# Table of outward shift of the neighbours, maximum shift of a host atom, defect formation energy and density of states near the Fermi level for point defects in crystals that contain nitrogen

Below are 9 point defects in crystals that contain nitrogen with their outward shift of the neighbours, maximum shift of a host atom, defect formation energy and density of states near the Fermi level, each calculated with PBE using Quantum ESPRESSO.

```json
[
  {"crystal": "ZrTi2N3", "crystal structure": "P-3m1", "defect": "Ti-on-Zr antisite, cell of 24 atoms", "mean outward shift of neighbours (Å)": -0.058, "max. shift of a host atom (Å)": 0.058, "defect formation energy (eV)": -0.01, "DOS within 0.4 eV of the Fermi level (states/eV per atom)": 0.42},
  {"crystal": "Ti4C3N", "crystal structure": "R-3m", "defect": "N-on-C antisite (site 2 of 2), cell of 32 atoms", "mean outward shift of neighbours (Å)": 0.001, "max. shift of a host atom (Å)": 0.014, "defect formation energy (eV)": -1.86, "DOS within 0.4 eV of the Fermi level (states/eV per atom)": 0.25},
  {"crystal": "Ti2NbN3", "crystal structure": "Immm", "defect": "Nb vacancy, cell of 29 atoms", "mean outward shift of neighbours (Å)": 0.023, "max. shift of a host atom (Å)": 0.152, "defect formation energy (eV)": 1.41, "DOS within 0.4 eV of the Fermi level (states/eV per atom)": 0.40},
  {"crystal": "Hf3TiN4", "crystal structure": "Pm-3m", "defect": "N vacancy (next to 4 Hf and 2 Ti), cell of 31 atoms", "mean outward shift of neighbours (Å)": 0.027, "max. shift of a host atom (Å)": 0.029, "defect formation energy (eV)": 3.02, "DOS within 0.4 eV of the Fermi level (states/eV per atom)": 0.39},
  {"crystal": "HfN", "crystal structure": "rock salt", "defect": "Hf vacancy, cell of 31 atoms", "mean outward shift of neighbours (Å)": 0.057, "max. shift of a host atom (Å)": 0.057, "defect formation energy (eV)": -1.67, "DOS within 0.4 eV of the Fermi level (states/eV per atom)": 0.29},
  {"crystal": "Zr2TiN3", "crystal structure": "I4/mmm", "defect": "Zr vacancy, cell of 29 atoms", "mean outward shift of neighbours (Å)": 0.086, "max. shift of a host atom (Å)": 0.174, "defect formation energy (eV)": 2.77, "DOS within 0.4 eV of the Fermi level (states/eV per atom)": 0.31},
  {"crystal": "TaNb2N3", "crystal structure": "P-6m2", "defect": "Nb vacancy, cell of 23 atoms", "mean outward shift of neighbours (Å)": 0.087, "max. shift of a host atom (Å)": 0.119, "defect formation energy (eV)": 3.69, "DOS within 0.4 eV of the Fermi level (states/eV per atom)": 0.31},
  {"crystal": "ZrTiNbN3", "crystal structure": "I4mm", "defect": "N vacancy (next to 1 Nb, 4 Ti and 1 Zr), −1% biaxial strain in the (001) plane, cell of 29 atoms", "mean outward shift of neighbours (Å)": 0.093, "max. shift of a host atom (Å)": 0.109, "defect formation energy (eV)": 2.31, "DOS within 0.4 eV of the Fermi level (states/eV per atom)": 0.39},
  {"crystal": "Zr2CN", "crystal structure": "P-3m1", "defect": "Zr vacancy (next to 6 C), cell of 35 atoms", "mean outward shift of neighbours (Å)": 0.126, "max. shift of a host atom (Å)": 0.131, "defect formation energy (eV)": 8.44, "DOS within 0.4 eV of the Fermi level (states/eV per atom)": 0.30}
]
```

Crystals with a higher defect formation energy tend to have a larger outward shift of the neighbours as well, though not in every case. The Nb vacancy in Ti2NbN3 runs against this trend. Its defect formation energy is higher than that of the Hf vacancy in HfN (1.41 eV against −1.67 eV), yet its outward shift of the neighbours is smaller (0.023 Å against 0.057 Å). The Zr vacancy in Zr2CN shows the highest defect formation energy in the table, at 8.44 eV, while the N-on-C antisite in Ti4C3N shows the lowest defect formation energy, at −1.86 eV.

The defects are neutral, and their energies refer to atoms exchanged with the pure elements.